# Table of crystals of space group I4/mmm with Drude plasma energy and c-axis product of resistivity and mean free path

Here we collect Drude plasma energy and c-axis product of resistivity and mean free path of 8 crystals of space group I4/mmm, each value calculated with PBEsol using GPAW.

```
crystal,Drude plasma energy (eV),c-axis product of resistivity and mean free path (×10⁻¹⁶ Ω m²)
Al3Cu,10.4,6.603
Cu2Ag,8.6,7.940
VW2,7.0,8.875
Al,12.4,5.033
LuAu2,5.1,14.697
TiW2,6.4,11.952
ScAg2,4.4,16.825
ZnCu2P2,6.0,16.918
```

The table shows the Drude plasma energy mostly running against the c-axis product of resistivity and mean free path: larger c-axis product of resistivity and mean free path, lower Drude plasma energy. Compare ZnCu2P2 with LuAu2: the c-axis product of resistivity and mean free path of ZnCu2P2 is larger (16.918 ×10⁻¹⁶ Ω m² against 14.697 ×10⁻¹⁶ Ω m²), and still its Drude plasma energy is higher, at 6.0 eV against 5.1 eV. For the c-axis product of resistivity and mean free path, ZnCu2P2 leads the table with 16.918 ×10⁻¹⁶ Ω m², and Al comes last with 5.033 ×10⁻¹⁶ Ω m².